For 11 crystals of space group P3m1, we calculated the elastic constant C13, estimated Vickers hardness, elastic constant C44 and formation energy with PBE, running VASP. Here is what came out.

| crystal | C13 (GPa) | estimated Vickers hardness (GPa) | C44 (GPa) | formation energy (eV/atom) |
|---|---|---|---|---|
| AlIn2As2P | 31 | 5 | 27.91 | -0.3036 |
| Al2SbAs | 27 | 5 | 26.23 | -0.2812 |
| Ga3SbAs2 | 25 | 5 | 30.95 | -0.2550 |
| AlGa2SbAs2 | 26 | 5 | 31.05 | -0.2877 |
| Al4SbAs2P | 31 | 5 | 29.48 | -0.3904 |
| Al2AsP | 36 | 6 | 34.53 | -0.5457 |
| Si4GeSn | 30 | 7 | 43.76 | 0.1098 |
| Al3PN2 | 81 | 9 | 54.30 | -0.8389 |
| GaBP2 | 35 | 12 | 65.51 | -0.1368 |
| AlGaB2N4 | 101 | 20 | 121.08 | -0.6710 |
| Si5SnC6 | 53 | 23 | 128.12 | 0.0026 |

As a rough rule here, the higher the estimated Vickers hardness, the higher the elastic constant C44. None of the other crystals reaches the elastic constant C44 of Si5SnC6, which is 128.12 GPa, and none goes below that of Al2SbAs, which is 26.23 GPa. Averaged over the 6 crystals that contain arsenic, the elastic constant C44 is 30.02 GPa. The other crystals average 82.55 GPa.